**Computed change in volume per atom and density of states near the Fermi level for point defects in crystals that contain nitrogen**

We calculated the change in volume per atom and density of states near the Fermi level of 10 point defects in crystals that contain nitrogen with PBE in VASP 6.6.1. The results are collected in the table.

| crystal | crystal structure | defect | change in volume (%) | DOS within 0.4 eV of the Fermi level (states/eV per atom) |
|---|---|---|---|---|
| Hf3Ti2CN4 | R3m | 16.7% Pb | 6.63 | 0.31 |
| V2W5N7 | Amm2 | 14.3% C | 0.19 | 0.45 |
| Ti5C2N3 | I4/mmm | 10% W | 0.55 | 0.38 |
| HfTi2MoN4 | P3m1 | V-doped, cell of 32 atoms | -1.77 | 0.51 |
| Al3PN2 | P3m1 | 25% C | 0.83 | 0.12 |
| Zr2HfTi3N6 | P3m1 | 4.17% O | 0.08 | 0.38 |
| TaMoN2 | P-3m1 | 25% C | 1.45 | 0.33 |
| AlGaPN | Pmm2 | Si-doped, cell of 32 atoms | 0.67 | 0.15 |
| NbCrN | P4/nmm | 12.5% Cu, −1.2% biaxial strain in the (001) plane | 0.59 | 0.45 |
| HfWN2 | P-6m2 | 25% Nb | 0.57 | 0.18 |

As a tendency, the density of states near the Fermi level is lower for the crystals with a larger change in volume per atom. Hf3Ti2CN4 with 16.7% Pb and Al3PN2 with 25% C run against this tendency. The change in volume per atom is 6.63 % for Hf3Ti2CN4 with 16.7% Pb and 0.83 % for Al3PN2 with 25% C, but the density of states near the Fermi level of Hf3Ti2CN4 with 16.7% Pb, 0.31 states/eV per atom, is higher than that of Al3PN2 with 25% C, 0.12 states/eV per atom.